For 7 crystals of space group P-6, the table shows the lattice parameter a, formation energy and density. These were obtained from PW91 calculations in SIESTA 5.4.2.

| crystal | a (Å) | formation energy (eV/atom) | density (g/cm³) |
|---|---|---|---|
| ZrMoN2 | 5.305 | -1.2692 | 7.5 |
| HfMoN2 | 5.278 | -1.2659 | 10.7 |
| Ba2CuS3 | 7.230 | -1.2332 | 3.4 |
| Ba2CuSe3 | 7.558 | -1.1266 | 4.0 |
| Ti3Pt3Si2Ge | 6.534 | -0.8852 | 10.2 |
| Ba2CuTe3 | 8.065 | -0.8383 | 4.1 |
| Ti3Ni3Si2Ge | 6.185 | -0.7522 | 6.1 |

The table shows an inverse link. A larger lattice parameter a mostly comes with a lower density. Ba2CuTe3 and Ba2CuS3 go against this tendency. The lattice parameter a of Ba2CuTe3 is larger, 8.065 Å against 7.230 Å. Yet its density is higher, 4.1 g/cm³ against 3.4 g/cm³. ZrMoN2 and HfMoN2 have nearly the same lattice parameter a, 5.305 Å and 5.278 Å. Their density differs clearly, 7.5 g/cm³ against 10.7 g/cm³. At the top of the range in lattice parameter a stands Ba2CuTe3, with 8.065 Å. At the bottom stands HfMoN2, with 5.278 Å. Consider Ba2CuS3 7.230 Å, Ba2CuSe3 7.558 Å, Ba2CuTe3 8.065 Å. Only one element changes, going down its group. The lattice parameter a grows each time.